For 7 films that contain phosphorus, we calculated the electron affinity, band gap, mean nearest-neighbour distance and ionisation energy with PBEsol in VASP, and the results are gathered in the table below.

\begin{tabular}{lrrrrrr}
\hline
crystal & crystal structure & film & electron affinity (eV) & band gap (eV) & mean nearest-neighbour distance (Å) & ionisation energy (eV) \\
\hline
BiPO4(001) & Cmcm & 7.2 Å & 3.20 & 4.030 & 1.67 & 7.228 \\
AlGa2In2P5(010) & Imm2 & 4.0 Å & 3.80 & 1.602 & 2.34 & 5.407 \\
Ga3Sb2P(100) & Imm2 & 4.2 Å & 3.85 & 1.183 & 2.41 & 5.030 \\
In3As2P(100) & I-4m2 & 8.5 Å & 4.06 & 0.932 & 2.58 & 4.989 \\
Ga5As3P2(010) & Cm & 7.9 Å & 4.13 & 0.976 & 2.37 & 5.109 \\
Al2GaAsP2(010) & Imm2 & 11.7 Å & 4.36 & 0.957 & 2.36 & 5.313 \\
Al6Sb3As2P(010) & Cm & 18.7 Å & 4.43 & 0.402 & 2.48 & 4.831 \\
\hline
\end{tabular}

There is a general tendency for the ionisation energy to be lower in crystals whose mean nearest-neighbour distance is larger. Not every pair follows this. Although In3As2P(100) has a larger mean nearest-neighbour distance than Al6Sb3As2P(010) (2.58 Å against 2.48 Å), its ionisation energy is higher (4.989 eV against 4.831 eV). In3As2P(100) has the largest mean nearest-neighbour distance of the table, 2.58 Å. At the other end is BiPO4(001), with 1.67 Å.